Calculated band gap and formation energy of crystals of space group Fm-3m

Calculations with PBE in Quantum ESPRESSO 7.5 give the band gap and formation energy of the 9 crystals of space group Fm-3m collected in the table. The mean atomic mass needs no calculation of this kind, since it follows from the formula alone.

| crystal | band gap (eV) | mean atomic mass (u) | formation energy (eV/atom) |
|---|---|---|---|
| GaSn3 | 0.0 | 106 | 0.088 |
| Mg7Zr | 0.0 | 33 | 0.047 |
| CuPt7 | 0.0 | 179 | -0.073 |
| LaB12 | 0.0 | 21 | -0.182 |
| Cs2AuPdF6 | 0.0 | 68 | -1.759 |
| Rb2TiCl6 | 2.2 | 48 | -1.879 |
| Na2LiScCl6 | 3.8 | 31 | -1.884 |
| NaZr2BiO6 | 0.9 | 51 | -2.403 |
| Sr2CaMoO6 | 2.1 | 41 | -2.633 |

By and large, the formation energy falls as the band gap rises in this table, so that a larger band gap usually means a lower formation energy. Not every pair fits, however. For Rb2TiCl6 and NaZr2BiO6 the band gap is 2.2 eV and 0.9 eV, and the formation energy is -1.879 eV/atom and -2.403 eV/atom, so the larger band gap here goes with the higher formation energy. A similar departure is seen with Na2LiScCl6 and Sr2CaMoO6. The band gap of Na2LiScCl6 is larger than that of Sr2CaMoO6, 3.8 eV against 2.1 eV, but its formation energy, -1.884 eV/atom, is higher than that of Sr2CaMoO6, which is -2.633 eV/atom.